Electron affinity, ionisation energy and band gap of films with (111) faces

For 9 films with (111) faces, the electron affinity, ionisation energy and band gap were obtained from HSE06 calculations in VASP and are collected in the following table. The atomic positions and cell parameters had been optimized with PBEsol before these calculations were performed.

```
crystal,crystal structure,film,electron affinity (eV),ionisation energy (eV),band gap (eV)
CaF2(111),fluorite,6.2 Å,1.15,9.618,8.47
SrF2(111),–,"10 Å, F at the surface",1.08,9.327,8.25
Cs2GeCl6(111),Fm-3m,5.9 Å,3.67,7.546,3.87
CeO2(111),fluorite,12.5 Å,3.71,7.236,3.53
Ge3Cl(111),–,"10 Å, H-capped, Cl at the surface",5.32,6.316,0.99
Ge4Br(111),–,"13 Å, H-capped, Br at the surface",4.93,5.832,0.91
Ag2O(111),Pn-3m,10.9 Å,4.23,5.729,1.50
Si3H(111),–,"9 Å, H-capped, H at the surface",3.44,5.226,1.79
Si(111),diamond,"15.7 Å, H-capped",3.62,5.130,1.51
```

On the whole, crystals with a higher ionisation energy are found to have a larger band gap. This tendency does not hold for Ge3Cl(111) and Si3H(111). Although Ge3Cl(111) has the higher ionisation energy of the two (6.316 eV against 5.226 eV), its band gap, 0.99 eV, is smaller than that of Si3H(111), 1.79 eV. The highest ionisation energy in the table is found for CaF2(111) (9.618 eV), and the lowest for Si(111) (5.130 eV).